**Results for crystals of space group R3m: minimum optical phonon frequency and transverse speed of sound**

Here are 12 crystals of space group R3m. For each one we give the minimum optical phonon frequency and transverse speed of sound, calculated with PET-MAD-S 1.6 in UPET 0.3.1.

```
crystal     min. optical phonon at Γ (cm⁻¹)  transverse speed of sound (km/s)
AlGa3InSb5                               29                               2.2
TaNb3WC5                                 64                               3.6
Al5Sb3As2                                41                               2.8
Zr2HfNb2N5                               85                               3.6
Ge4Sn7C3                                 25                               2.4
Si5Ge6Sn3                                32                               2.8
Mg3ZnTe3Se                               26                               1.9
Zn4CdSe2S3                               34                               2.4
Ga7Sb5As2                                29                               2.5
ZnGeN2                                  133                               3.9
Sr2HgPt                                  51                               1.3
HfSiC2                                  145                               2.9
```

In most cases a higher minimum optical phonon frequency goes with a higher transverse speed of sound. Take Sr2HgPt and Ga7Sb5As2. The minimum optical phonon frequency of Sr2HgPt is higher, 51 cm⁻¹ against 29 cm⁻¹. But its transverse speed of sound is lower, 1.3 km/s against 2.5 km/s. The highest minimum optical phonon frequency belongs to HfSiC2 (145 cm⁻¹). The lowest minimum optical phonon frequency belongs to Ge4Sn7C3 (25 cm⁻¹).